# Refractive index and maximum zone-centre phonon frequency without LO shift of crystals of space group Immm from calculation

Here you find 9 crystals of space group Immm with their refractive index and maximum zone-centre phonon frequency without LO shift, each calculated with PBEsol in the unnamed plane-wave code.

| crystal | long-wavelength refractive index | max. phonon at Γ, no LO shift (cm⁻¹) |
|---|---|---|
| Si3SnO8 | 1.94 | 910.66 |
| SiGe2SnO8 | 2.07 | 849.79 |
| Hf3SiO8 | 2.17 | 830.89 |
| Ti3SnO8 | 2.61 | 775.29 |
| Zr3SnO8 | 2.23 | 758.08 |
| Hf3PbO8 | 2.31 | 754.19 |
| SrMg2O3 | 1.89 | 557.34 |
| SrCa2O3 | 1.97 | 534.38 |
| KIn2Cl3 | 2.11 | 143.29 |

The maximum zone-centre phonon frequency without LO shift is highest for Si3SnO8, at 910.66 cm⁻¹, and lowest for KIn2Cl3, at 143.29 cm⁻¹. In this table the refractive index does not follow the maximum zone-centre phonon frequency without LO shift in any clear way. Averaged over the 3 crystals that contain silicon, the maximum zone-centre phonon frequency without LO shift comes to 863.78 cm⁻¹. The other crystals give a mean of 587.10 cm⁻¹.